The calculations covered 6 films that contain nitrogen. They were done in VASP 6.6.1 with PW91. The table records the work function and density of states near the Fermi level for each. Before these calculations, the structures were relaxed with PBE.

| crystal | crystal structure | film | work function (eV) | DOS within 0.2 eV of the Fermi level (states/eV per atom) |
|---|---|---|---|---|
| CoN(110) | zinc blende | 4.5 Å | 5.133 | 0.7 |
| HfN(10-10) | NiAs type | 10.9 Å | 3.820 | 0.4 |
| WMo2N3(101) | – | 8 Å, W at the surface | 5.043 | 0.6 |
| MoN(101) | – | 8 Å, Mo at the surface | 4.410 | 0.7 |
| ZrN(110) | rock salt | 11.4 Å | 2.812 | 0.4 |
| W3P2N(100) | – | 9 Å, N at the surface | 4.767 | 0.6 |

Density of states near the Fermi level and work function tended to rise together. A higher density of states near the Fermi level usually came with a larger work function. Compare MoN(101) with WMo2N3(101). The density of states near the Fermi level of MoN(101) was 0.7 states/eV per atom, that of WMo2N3(101) was 0.6 states/eV per atom. The work function came to 4.410 eV and 5.043 eV. So the work function of MoN(101) was smaller, against the tendency. The work function ranged from 2.812 eV for ZrN(110) to 5.133 eV for CoN(110).